### Electron affinity, band gap and ionisation energy of films with (001) faces

The following table contains calculated values of the electron affinity, band gap and ionisation energy for 12 films with (001) faces. The calculations were carried out in Quantum ESPRESSO 7.5 with WC. Relaxation of the crystal structures had been carried out with PBEsol in advance.

```
crystal       crystal structure                               film  electron affinity (eV)  band gap (eV)  ionisation energy (eV)
YNbO4(001)                 P2/c                             10.5 Å                    3.69           3.51                    7.20
MgWO4(001)                 P2/c                              9.9 Å                    3.97           3.20                    7.17
ZrO2(001)                P2_1/c                             10.4 Å                    3.47           3.56                    7.03
GeO2(001)                     –             7 Å, Ge at the surface                    6.44           0.59                    7.02
TiO2(001)              I4_1/amd                             12.0 Å                    4.76           1.41                    6.17
ZrTiO4(001)                P2/c                             10.2 Å                    3.80           2.32                    6.11
RbF(001)              rock salt                             14.0 Å                    0.76           4.98                    5.74
HfO2(001)                rutile                             11.2 Å                    1.93           3.52                    5.45
SiGe2Br(001)                  –  10 Å, H-capped, Br at the surface                    4.77           0.59                    5.36
Si(001)                 diamond                    8.2 Å, H-capped                    3.76           1.38                    5.14
SiGe2H(001)                   –   10 Å, H-capped, H at the surface                    3.73           0.83                    4.56
Ba2PbO4(001)             I4/mmm                             19.9 Å                    2.69           1.33                    4.02
```

Crystals with a larger band gap mostly have a smaller electron affinity. An exception is found in MgWO4(001) and Ba2PbO4(001): MgWO4(001) has the larger band gap of the two (3.20 eV against 1.33 eV), yet its electron affinity is larger than that of Ba2PbO4(001) (3.97 eV against 2.69 eV). The smallest electron affinity is obtained for RbF(001), with 0.76 eV, and the largest for GeO2(001), with 6.44 eV. A mean electron affinity of 4.98 eV is found for the 3 crystals that contain germanium, compared with 3.20 eV for the rest.